The table lists the mean nearest-neighbour distances of 13 crystals that contain lead, calculated with LDA in GPAW 26.7.0. Unlike the other columns, the mean atomic mass requires no calculation, only the formula.

| crystal | structure | mean atomic mass (u) | mean nearest-neighbour distance (Å) |
|---|---|---|---|
| BaTi2PbO6 | I4mm | 54 | 2.03 |
| CdPb3Te3Se | Pmmm | 149 | 3.02 |
| SnPbSe2 | P4/nmm | 121 | 2.95 |
| HfTiPb2O6 | P4mm | 74 | 2.05 |
| Ba5SrSnPbO2 | P4/mmm | 113 | 2.84 |
| Ba2TiPbO6 | Fm-3m | 63 | 2.15 |
| Ca3PbO | Pm-3m | 69 | 2.56 |
| ZrTiPb2O6 | I4mm | 65 | 2.03 |
| YAuPb | half-Heusler | 164 | 2.89 |
| PbTe | zinc blende | 167 | 3.08 |
| Mg3PbS4 | Pm-3m | 51 | 2.69 |
| CaPb3 | Cu3Au type | 165 | 3.39 |
| SiPb2 | fluorite | 147 | 2.99 |

The mean atomic mass and the mean nearest-neighbour distance broadly increase together across the table. HfTiPb2O6 and Mg3PbS4 depart from this. HfTiPb2O6 has the higher mean atomic mass (74 u against 51 u), yet its mean nearest-neighbour distance is smaller (2.05 Å against 2.69 Å).